### A table of crystals of space group R-3m with their Poisson's ratio, elastic constant C44, elastic constant C33 and mean nearest-neighbour distance

The table lists 16 crystals of space group R-3m with their Poisson's ratio, elastic constant C44, elastic constant C33 and mean nearest-neighbour distance. All values were calculated with PET-MAD-S 1.6+D3(BJ) in UPET 0.3.1.

| crystal | Poisson's ratio | C44 (GPa) | C33 (GPa) | mean nearest-neighbour distance (Å) |
|---|---|---|---|---|
| NaAsF4 | 0.36 | 35.54 | 82.70 | 2.153 |
| SrPbI2F2 | 0.34 | 1.81 | 25.11 | 2.850 |
| AgBiF4 | 0.34 | 19.38 | 83.12 | 2.345 |
| Hf3Si3N8 | 0.34 | 79.49 | 491.16 | 1.959 |
| CaPbF4 | 0.33 | 34.38 | 122.98 | 2.394 |
| SrCaI2F2 | 0.31 | 2.92 | 25.21 | 2.785 |
| NaBiF4 | 0.29 | 21.69 | 45.74 | 2.335 |
| ZnGeN2 | 0.29 | 68.25 | 445.45 | 2.069 |
| Bi4Te3Se3 | 0.27 | 19.72 | 39.29 | 2.994 |
| Bi2Se3 | 0.26 | 19.64 | 43.16 | 2.893 |
| MgBr2 | 0.24 | 5.64 | 24.29 | 2.668 |
| MgI2 | 0.24 | 6.01 | 25.97 | 2.913 |
| Li5Br2Cl3 | 0.23 | 22.43 | 64.62 | 2.586 |
| Sc2Al2InN5 | 0.22 | 149.54 | 502.45 | 2.139 |
| YSc2Al2N5 | 0.21 | 143.26 | 467.71 | 2.164 |
| Si3Ge3N8 | 0.19 | 187.69 | 662.19 | 1.871 |

Here elastic constant C33 and mean nearest-neighbour distance mostly move in opposite directions. A higher elastic constant C33 usually comes with a smaller mean nearest-neighbour distance. Compare Bi4Te3Se3 and MgBr2. Bi4Te3Se3 has the higher elastic constant C33, 39.29 GPa against 24.29 GPa. But its mean nearest-neighbour distance, 2.994 Å, is larger than the 2.668 Å of MgBr2. The largest mean nearest-neighbour distance belongs to Bi4Te3Se3, with 2.994 Å. The smallest mean nearest-neighbour distance belongs to Si3Ge3N8, with 1.871 Å.